Calculated electron affinity and minimum direct gap of films that contain aluminium

The following 13 films that contain aluminium were calculated with HSE06, using the unnamed plane-wave code. For each crystal the table shows the electron affinity and minimum direct gap.

| crystal | crystal structure | film | electron affinity (eV) | minimum direct gap (eV) |
|---|---|---|---|---|
| AlSiP3(001) | Pnma | 9.1 Å | 4.8 | 1.2 |
| Al2Ga3SbP4(11-20) | R3m | 7.9 Å | 4.0 | 1.9 |
| ZnAlPS(11-20) | R3m | 5.7 Å | 4.2 | 1.9 |
| GaAlAs2(110) | I-42d | 10.0 Å | 4.2 | 2.0 |
| GaAlSb2(110) | I-42d | 4.3 Å | 3.6 | 2.0 |
| AlWO4(110) | C2/m | 14.5 Å | 4.1 | 2.0 |
| ZnAl4As4Se(11-20) | R3m | 8.0 Å | 3.9 | 2.1 |
| AlCu2BS4(100) | I-4 | 7.6 Å | 4.1 | 2.3 |
| AlAgHg2S4(100) | I-42m | 11.5 Å | 4.8 | 2.3 |
| AlAgO2(10-10) | P6_3/mmc | 10.0 Å | 3.4 | 3.5 |
| SrAlGaSe4(101) | P4/nbm | 4.8 Å | 3.0 | 3.5 |
| AlCuO2(10-10) | P6_3/mmc | 9.9 Å | 2.6 | 3.7 |
| Sr3Al2O6(101) | I4/mmm | 11.0 Å | 1.7 | 4.4 |

Crystals with a larger electron affinity mostly have a smaller minimum direct gap, though this is a tendency and not a strict rule. Compare AlAgHg2S4(100) with Al2Ga3SbP4(11-20). Although AlAgHg2S4(100) has the larger electron affinity (4.8 eV versus 4.0 eV), its minimum direct gap of 2.3 eV is larger than the 1.9 eV of Al2Ga3SbP4(11-20). The mean minimum direct gap is 3.4 eV for the 4 crystals that contain oxygen and 2.1 eV for all others.